### Calculated lattice parameter a, shear modulus and Debye temperature of crystals of space group Pnnm

The table lists the lattice parameter a, shear modulus and Debye temperature of 11 crystals of space group Pnnm. All values were calculated with PBE in CP2K.

```
crystal,a (Å),shear modulus (GPa),elastic Debye temperature (K)
FeP2,4.9640,156,774.7
FeS2,4.4648,126,696.9
RuP2,5.1444,141,644.0
OsP2,5.1234,162,554.9
FeAs2,5.3274,111,512.0
RuAs2,5.5083,105,460.6
OsAs2,5.4908,120,421.5
RuSe2,4.9518,82,406.0
OsSe2,4.9418,93,372.6
RuSb2,6.0571,77,351.8
PtAs2,4.8712,69,326.2
```

The lattice parameter a and the Debye temperature appear unrelated in this table. Along RuP2 5.1444 Å, RuAs2 5.5083 Å, RuSb2 6.0571 Å, only one element is replaced, each time by the next one down its group. Each step raises the lattice parameter a.